We calculated the volume per atom, density and formation energy of 10 crystals of space group P-6m2 that contain boron with PBE, using GPAW, and collect the results in the table below. The mean atomic mass is determined by the composition and is therefore not an outcome of the calculations.

```
crystal     volume per atom (Å³)  density (g/cm³)  mean atomic mass (u)  formation energy (eV/atom)
TaMoB4                       9.5            9.321                    53                       -0.55
VMoB4                        8.8            5.984                    32                       -0.54
TaWB4                        9.5           11.857                    68                       -0.50
ZrWB4                       10.1            8.724                    53                       -0.50
CrMoB4                       8.5            6.206                    32                       -0.42
WMoB4                        9.2            9.708                    54                       -0.39
TaVB2                       13.5            7.808                    63                        0.02
Zn3Ge3B2C2                  13.3            5.752                    46                        0.67
Cd3Ge3B2C2                  15.9            6.293                    60                        0.88
Hg3Ge3B2C2                  17.9            8.048                    87                        1.01
```

The volume per atom and the formation energy are positively correlated: where the volume per atom is larger, the formation energy is usually higher too. For TaMoB4 and CrMoB4 the trend is reversed: TaMoB4 has the larger volume per atom of the two (9.5 Å³ against 8.5 Å³), while its formation energy is lower (-0.55 eV/atom against -0.42 eV/atom). Each step down the group in the series Zn3Ge3B2C2 13.3 Å³, Cd3Ge3B2C2 15.9 Å³, Hg3Ge3B2C2 17.9 Å³ is accompanied by an increase in the volume per atom. Although the volume per atom is almost identical for TaVB2 (13.5 Å³) and Zn3Ge3B2C2 (13.3 Å³), the formation energy differs markedly, at 0.02 eV/atom and 0.67 eV/atom, respectively. Of all entries, the volume per atom is largest for Hg3Ge3B2C2, at 17.9 Å³, and smallest for CrMoB4, at 8.5 Å³.